Here we look at 10 point defects in crystals that contain selenium. Their change in volume per atom and distance to the site's neighbours were calculated in VASP with PBE+D3(BJ), and the table below shows the results.

<table>
<tr><th>crystal</th><th>crystal structure</th><th>defect</th><th>change in volume (%)</th><th>mean distance to neighbours (Å)</th></tr>
<tr><td>W3MoSe6S2</td><td>Pm</td><td>Bi-doped, cell of 24 atoms</td><td>1.996</td><td>2.878</td></tr>
<tr><td>WMoSe4</td><td>P-6m2</td><td>Te-doped, cell of 24 atoms</td><td>1.571</td><td>2.696</td></tr>
<tr><td>ZrSnTeSe3</td><td>P3m1</td><td>Sb-doped, cell of 24 atoms</td><td>0.466</td><td>2.780</td></tr>
<tr><td>Mo2TeSeS2</td><td>P3m1</td><td>Ta-doped, −3% biaxial strain in the (0001) plane, cell of 24 atoms</td><td>0.319</td><td>2.390</td></tr>
<tr><td>ZrHfSeS3</td><td>Pm</td><td>Cl-doped, cell of 24 atoms</td><td>-0.011</td><td>2.689</td></tr>
<tr><td>Ga4In2Se3S3</td><td>Cm</td><td>8.33% Si</td><td>-0.144</td><td>2.341</td></tr>
<tr><td>TiMoTe2Se2</td><td>P-6m2</td><td>Br-doped, −0.8% biaxial strain in the (0001) plane, cell of 24 atoms</td><td>-0.291</td><td>2.622</td></tr>
<tr><td>W3MoSe8</td><td>Pmm2</td><td>Cl-doped, cell of 24 atoms</td><td>-1.219</td><td>2.503</td></tr>
<tr><td>Se</td><td>P3_221</td><td>3.7% P</td><td>-1.320</td><td>2.318</td></tr>
<tr><td>WMo3Se5S3</td><td>P3m1</td><td>16.7% N</td><td>-2.322</td><td>2.068</td></tr>
</table>

The change in volume per atom is largest for Bi-doped W3MoSe6S2, at 1.996 %, and smallest for WMo3Se5S3 with 16.7% N, at -2.322 %. If you plot the distance to the site's neighbours against the change in volume per atom, most points follow a rising trend, so a larger change in volume per atom usually means a larger distance to the site's neighbours. You can see an exception in Ta-doped Mo2TeSeS2 and Br-doped TiMoTe2Se2: Ta-doped Mo2TeSeS2 has the larger change in volume per atom of the two, 0.319 % compared with -0.291 %, and still its distance to the site's neighbours (2.390 Å) is smaller than that of Br-doped TiMoTe2Se2 (2.622 Å). Another counterexample is found in Ga4In2Se3S3 with 8.33% Si and Cl-doped W3MoSe8, since Ga4In2Se3S3 with 8.33% Si has the larger change in volume per atom of the two (-0.144 %, compared with -1.219 % for Cl-doped W3MoSe8) and yet its distance to the site's neighbours, 2.341 Å, is smaller than the 2.503 Å of Cl-doped W3MoSe8.